For 7 vanadium-doped crystals that contain aluminium I computed distance to the site's neighbours and change in volume per atom at the PBEsol level in VASP. The table gives the values.

\begin{tabular}{lrrrr}
\hline
crystal & crystal structure & defect & mean distance to neighbours (Å) & change in volume (\%) \\
\hline
Al2SiO5 & P-1 & V-doped, cell of 32 atoms & 1.778 & 1.88 \\
KAlGeO4 & P31c & V-doped, cell of 42 atoms & 1.782 & 0.57 \\
AlP & zinc blende & V-doped, cell of 54 atoms & 2.354 & 0.00 \\
TaNbAl12Mo2 & Pmmm & V-doped, cell of 32 atoms & 2.758 & -0.35 \\
TaAl3 & I4/mmm & V-doped, cell of 36 atoms & 2.777 & -0.75 \\
TiNbAl6 & Cmmm & V-doped, cell of 32 atoms & 2.778 & -1.03 \\
NbAl3 & I4/mmm & V-doped, cell of 36 atoms & 2.781 & -0.81 \\
\hline
\end{tabular}

- In most cases a larger distance to the site's neighbours goes along with a smaller change in volume per atom.
- An exception is V-doped NbAl3: its distance to the site's neighbours (2.781 Å) is larger than that of V-doped TiNbAl6 (2.778 Å), yet its change in volume per atom (-0.81 %) is larger than that of V-doped TiNbAl6 (-1.03 %).
- Although the distance to the site's neighbours of V-doped Al2SiO5 (1.778 Å) is close to that of V-doped KAlGeO4 (1.782 Å), their changes in volume per atom differ clearly, at 1.88 % and 0.57 %.